Results for crystals of space group P-43m that contain hydrogen: lattice parameter a and density

I've put the lattice parameter a and density of 6 crystals of space group P-43m that contain hydrogen into the table below. The figures come from PBE calculations run in VASP 6.6.1. The mean atomic mass follows from the formula alone and needs no calculation of this kind.

\begin{tabular}{lrrr}
\hline
crystal & mean atomic mass (u) & a (Å) & density (g/cm³) \\
\hline
In4H3 & 66 & 5.111 & 5.8 \\
Zn4H & 53 & 4.042 & 6.6 \\
RuH4Cl & 23 & 4.214 & 3.1 \\
H4BrN & 16 & 4.071 & 2.4 \\
ScH5 & 8 & 3.624 & 1.7 \\
AlH5 & 5 & 3.466 & 1.3 \\
\hline
\end{tabular}

If you compare two crystals, the one with the larger lattice parameter a usually has the higher mean atomic mass as well. RuH4Cl goes against this: its lattice parameter a is larger than that of Zn4H (4.214 Å against 4.042 Å), yet its mean atomic mass is lower (23 u against 53 u).